### Crystals of space group Pc that contain nitrogen compared by lattice parameter a, density and formation energy

Below are the lattice parameter a, density and formation energy of 9 crystals of space group Pc that contain nitrogen. They come from SevenNet-0 calculations in SevenNet.

| crystal | a (Å) | density (g/cm³) | formation energy (eV/atom) |
|---|---|---|---|
| TaNbN2 | 4.151 | 11.362 | -0.985 |
| Mg2SiGeN4 | 5.133 | 3.728 | -0.916 |
| Zn2SiGeN4 | 5.148 | 5.359 | -0.530 |
| Mg2SiSnN4 | 5.304 | 4.155 | -0.799 |
| Cd2SiGeN4 | 5.393 | 6.156 | -0.287 |
| Mg2GeSnN4 | 5.395 | 4.652 | -0.507 |
| Os2P2NCl | 5.550 | 9.790 | -0.041 |
| Cd2SiSnN4 | 5.580 | 6.268 | -0.150 |
| HfCd2SiN4 | 5.593 | 7.188 | -0.650 |

HfCd2SiN4 has the largest lattice parameter a, 5.593 Å. TaNbN2 has the smallest lattice parameter a, 4.151 Å. A trend links the two properties. When the lattice parameter a is larger, the formation energy is usually higher as well. An exception is HfCd2SiN4. Its lattice parameter a of 5.593 Å is larger than the 5.393 Å of Cd2SiGeN4. Its formation energy of -0.650 eV/atom is lower than the -0.287 eV/atom of Cd2SiGeN4. The 3 crystals that contain cadmium have a mean lattice parameter a of 5.522 Å. The others have a mean of 5.114 Å. Os2P2NCl and HfCd2SiN4 nearly match in lattice parameter a: 5.550 Å against 5.593 Å. In formation energy they do not: -0.041 eV/atom against -0.650 eV/atom.